### Computed maximum shift of a host atom and outward shift of the neighbours for tantalum vacancies

This table covers 17 tantalum vacancies. For each it gives maximum shift of a host atom and outward shift of the neighbours, as calculated with PET-OMat-S using UPET 0.3.1.

```
crystal,crystal structure,defect,max. shift of a host atom (Å),mean outward shift of neighbours (Å)
TiTaSi4,F222,"Ta vacancy, cell of 35 atoms",0.2,-0.078
Ta2SiGe,Pmm2,"Ta vacancy (next to 4 Ge, 2 Si and 6 Ta), cell of 31 atoms",0.2,-0.067
HfTa2Ge6,C222,"Ta vacancy, cell of 35 atoms",0.1,-0.055
Ta4Zn5,I4/mmm,"Ta vacancy, cell of 26 atoms",0.2,-0.046
TiTa2NbCo8,P3m1,"Ta vacancy (next to 12 Co, 3 Nb and 1 Ti), cell of 35 atoms",0.3,-0.045
TaVC2,P4/mmm,"Ta vacancy, cell of 31 atoms",0.1,-0.021
TaWMo2N4,P2/m,"Ta vacancy, cell of 31 atoms",0.2,0.005
TaMoN2,P-3m1,"Ta vacancy, cell of 35 atoms",0.1,0.009
TiTaC2,P4/mmm,"Ta vacancy, cell of 31 atoms",0.1,0.029
HfTa4C5,Immm,"Ta vacancy (site 1 of 2), cell of 29 atoms",0.1,0.032
TaNbC2,P2/m,"Ta vacancy (site 1 of 2), cell of 23 atoms",0.1,0.043
Ti2Ta3C5,C2/m,"Ta vacancy (site 1 of 2), cell of 29 atoms",0.1,0.045
KTaO3,cubic perovskite,"Ta vacancy, cell of 39 atoms",0.1,0.098
Ta2CN,Cmc2_1,"Ta vacancy, cell of 31 atoms",0.2,0.148
TaCoSb,half-Heusler,"Ta vacancy, cell of 23 atoms",0.1,0.149
TaNbO5,C2/m,"Ta vacancy, cell of 27 atoms",0.7,0.158
YScTa2O8,P2,"Ta vacancy (site 1 of 2), cell of 23 atoms",1.0,0.363
```

The outward shift of the neighbours ranges from -0.078 Å for the Ta vacancy in TiTaSi4 to 0.363 Å for the Ta vacancy in YScTa2O8. The outward shift of the neighbours and the maximum shift of a host atom show no clear relation here. The mean outward shift of the neighbours is 0.206 Å for the 3 crystals that contain oxygen and 0.011 Å for the rest.